A table of surface energy and maximum atomic spin moment for films that contain chromium

For this table we took 9 films that contain chromium and ran PBEsol calculations in the unnamed code to get their surface energy and maximum atomic spin moment.

| crystal | crystal structure | film | surface energy (J/m²) | max. spin moment of an atom (μB) |
|---|---|---|---|---|
| Cr2GaC(10-10) | P6_3/mmc | 4.9 Å | 2.8 | 0.73 |
| Ti2CrN3(001) | Immm | 8.8 Å | 2.8 | 1.78 |
| CrCo2Pd3O6(010) | C2/m | 4.3 Å | 1.6 | 1.88 |
| TiCrO4(100) | Pmn2_1 | 4.4 Å | 1.3 | 2.05 |
| ZrCrCN(11-20) | P3m1 | 9.1 Å | 1.3 | 1.22 |
| BaCr2As2(101) | I4/mmm | 3.8 Å | 1.1 | 3.21 |
| TiCr2S4(001) | C2/m | 15.8 Å | 0.4 | 2.40 |
| CsCrS2(11-20) | R-3m | 3.7 Å | 0.2 | 2.55 |
| CsCrCl3(010) | C2/m | 10.7 Å | 0.2 | 3.40 |

When we lined up surface energy against maximum atomic spin moment, the crystals with a higher surface energy mostly had a smaller maximum atomic spin moment, though not in every case. CrCo2Pd3O6(010) and ZrCrCN(11-20) were among the cases that broke the trend. With 1.6 J/m², CrCo2Pd3O6(010) had a surface energy that was higher than the 1.3 J/m² of ZrCrCN(11-20), and still its maximum atomic spin moment of 1.88 μB was larger than the 1.22 μB of ZrCrCN(11-20).